### Minimum direct gaps computed for crystals that contain titanium

The table below lists the minimum direct gaps of 10 crystals that contain titanium, calculated with LDA in Elk. Prior to these calculations, the geometries were relaxed with PBEsol. The mean atomic mass is not a calculated quantity but follows directly from the chemical formula.

| crystal | structure | mean atomic mass (u) | minimum direct gap (eV) |
|---|---|---|---|
| BaZrTiSnO6 | F-43m | 49 | 2.43 |
| HfTiO4 | P-4m2 | 48 | 2.37 |
| BaTiO3 | R3m | 47 | 2.62 |
| Zr3TiO8 | Pm-3m | 37 | 1.63 |
| ZrTiO4 | Cmmm | 34 | 2.20 |
| ZrTiO4 | R-3m | 34 | 1.79 |
| NaTiCuN2 | P-4m2 | 32 | 1.37 |
| Ti2CO2 | I-4m2 | 28 | 0.81 |
| TiNF | half-Heusler | 27 | 2.22 |
| TiSiO4 | F-43m | 23 | 4.30 |

Of all entries, TiSiO4 shows the largest minimum direct gap, 4.30 eV, and Ti2CO2 the smallest, 0.81 eV. A comparison of the minimum direct gap with the mean atomic mass reveals no clear trend for the crystals listed.